# Crystals that contain vanadium and their calculated density and mean nearest-neighbour distance

For 10 crystals that contain vanadium, the table gives the density and mean nearest-neighbour distance. These are calculated values, obtained with LDA in SIESTA 5.4.2. The mean atomic mass is not a result of the calculations. It follows directly from the formula of each crystal.

| crystal | structure | density (g/cm³) | mean nearest-neighbour distance (Å) | mean atomic mass (u) |
|---|---|---|---|---|
| TaNb2V3C6 | P-6 | 7.51 | 2.0256 | 49 |
| VCr | CsCl type | 7.34 | 2.4735 | 51 |
| V3Cr | Fm-3m | 7.02 | 2.5057 | 51 |
| Li3VO4 | Pmn2_1 | 2.79 | 1.7899 | 17 |
| Zr2VN3 | P-6m2 | 7.14 | 2.1816 | 46 |
| Ti3V3Al2C4 | P-3m1 | 4.88 | 2.1446 | 33 |
| VCu4O4 | I-4 | 6.42 | 1.8589 | 41 |
| VPt2 | Immm | 17.55 | 2.6569 | 147 |
| TiVO4 | Pmc2_1 | 2.97 | 1.8059 | 27 |
| VMoGe4 | Pmc2_1 | 8.06 | 2.5463 | 73 |

The density ranges from 2.79 g/cm³ for Li3VO4 up to 17.55 g/cm³ for VPt2. On the whole, the mean atomic mass is higher where the density is higher, although this is a tendency and not a strict rule.

TaNb2V3C6 and V3Cr go against the tendency. Although the density of TaNb2V3C6 is higher (7.51 g/cm³ versus 7.02 g/cm³), its mean atomic mass is lower than that of V3Cr (49 u versus 51 u). The heavier atoms of V3Cr would raise its density, yet V3Cr is still less dense than TaNb2V3C6. This follows entirely from the larger volume per atom of V3Cr: 12.110 Å³, against 10.901 Å³ for TaNb2V3C6. The 3 crystals that contain oxygen have a mean density of 4.06 g/cm³, the others one of 8.50 g/cm³.